Listed below are 11 crystals of space group Cmmm with their band gaps, as computed with HSE06 in the unnamed plane-wave code. Before these calculations, the structures had been relaxed with PBEsol. The mean atomic mass given in the table derives from the formula alone.

```
crystal    band gap (eV)  mean atomic mass (u)
TaBiSe4              0.0                 117.6
Hf3VN4               0.0                  80.3
ZrHfNb2N4            0.0                  63.9
NbBiO4               2.4                  61.0
NbSbS4               0.0                  57.2
NbSbO4               1.1                  46.4
HfSiO4               3.6                  45.1
SiSn3O8              3.1                  42.7
ZrSiO4               3.1                  30.6
SiGeO4               5.1                  27.5
TiSiO4               2.7                  23.3
```

A larger band gap tends to accompany a lower mean atomic mass, though not in every case. HfSiO4 and TiSiO4 are one exception. HfSiO4 has the larger band gap of the two, 3.6 eV compared with 2.7 eV, while its mean atomic mass, 45.1 u, is higher than that of TiSiO4, 23.3 u. The mean band gap is 3.0 eV for the 7 crystals that contain oxygen and 0.0 eV for the rest. The series TiSiO4 2.7 eV, ZrSiO4 3.1 eV, HfSiO4 3.6 eV replaces one element by heavier members of its group, and the band gap grows at each step.